**Volume per atom and maximum atomic spin moment across crystals that contain palladium**

I ran r2SCAN calculations in VASP 6.6.1 on 10 crystals that contain palladium, and the table below collects their volume per atom and maximum atomic spin moment. The column for mean atomic mass is derived from each formula, not computed.

| crystal | volume per atom (Å³) | mean atomic mass (u) | max. spin moment of an atom (μB) |
|---|---|---|---|
| CoCu3Pd4O8 (R-3m) | 10.846 | 50.2 | 0.80 |
| Fe4Co3Pd (Cmmm) | 12.070 | 63.3 | 3.11 |
| Fe2CoNi4Pd (P4/mmm) | 11.504 | 64.0 | 3.17 |
| NiPd (P-3m1) | 13.051 | 82.6 | 0.87 |
| CoPd (R-3m) | 13.134 | 82.7 | 2.10 |
| VPd3 (I4/mmm) | 14.549 | 92.6 | 1.64 |
| MnFePd6 (P4/mmm) | 14.625 | 93.7 | 4.13 |
| CoPd3 (C2/c) | 14.302 | 94.5 | 2.28 |
| CoPd8 (I4/mmm) | 14.692 | 101.1 | 2.35 |
| Co3Pd2Pt2 (I4/mmm) | 13.402 | 111.4 | 2.06 |

As a rule, the mean atomic mass is higher where the volume per atom is larger, with some exceptions. Compare MnFePd6 with Co3Pd2Pt2: MnFePd6 has the larger volume per atom (14.625 Å³ versus 13.402 Å³), but a mean atomic mass (93.7 u) that is lower than that of Co3Pd2Pt2 (111.4 u). For the 7 entries that contain cobalt, the mean volume per atom comes to 12.850 Å³. For the others it is 14.075 Å³. Of all entries, CoPd8 shows the largest volume per atom, 14.692 Å³. At the other end is CoCu3Pd4O8, with 10.846 Å³.